This brief covers 9 crystals with the hcp structure. Their density and volume per atom were calculated with PBE+D3(BJ), run in VASP 6.6.1.

| crystal | density (g/cm³) | volume per atom (Å³) |
|---|---|---|
| B | 2.05 | 8.75 |
| Pt | 21.26 | 15.24 |
| Rh | 12.48 | 13.69 |
| Ag | 10.59 | 16.91 |
| V | 6.39 | 13.23 |
| Au | 18.95 | 17.26 |
| Ru | 12.48 | 13.45 |
| Ni | 9.26 | 10.53 |
| Li | 0.63 | 18.18 |

Pt has the highest density (21.26 g/cm³), while Li has the lowest density (0.63 g/cm³). In this table the volume per atom and the density show no clear relation. The density follows from the mean atomic mass in u over the volume per atom in Å³, multiplied by 1.6605 to convert to g/cm³.